**Calculated Young's modulus and lattice parameter c of crystals of space group Pbcn that contain oxygen**

The following table gives calculated values of Young's modulus and lattice parameter c for 11 crystals of space group Pbcn that contain oxygen. All values were obtained with PBEsol in the unnamed plane-wave code.

| crystal | Young's modulus (GPa) | c (Å) |
|---|---|---|
| ZnTe2O5 | 81 | 5.9459 |
| Y2O3 | 182 | 5.8368 |
| In2O3 | 183 | 5.6090 |
| Sc2O3 | 231 | 5.4501 |
| SnO2 | 213 | 5.2485 |
| Ga2O3 | 262 | 5.1220 |
| Al2O3 | 380 | 4.9495 |
| TiO2 | 233 | 4.8790 |
| GeO2 | 338 | 4.7906 |
| NbAlO4 | 301 | 4.7622 |
| SiO2 | 535 | 4.4959 |

A larger lattice parameter c is, for the most part, accompanied by a lower Young's modulus. Al2O3 departs from this tendency. Its lattice parameter c is larger than that of NbAlO4 (4.9495 Å against 4.7622 Å), yet its Young's modulus is higher (380 GPa against 301 GPa). In the series Al2O3 380 GPa, Ga2O3 262 GPa, In2O3 183 GPa, a single element is replaced by the next one down its group, and the Young's modulus falls at each step. The Young's modulus ranges from 81 GPa for ZnTe2O5 to 535 GPa for SiO2.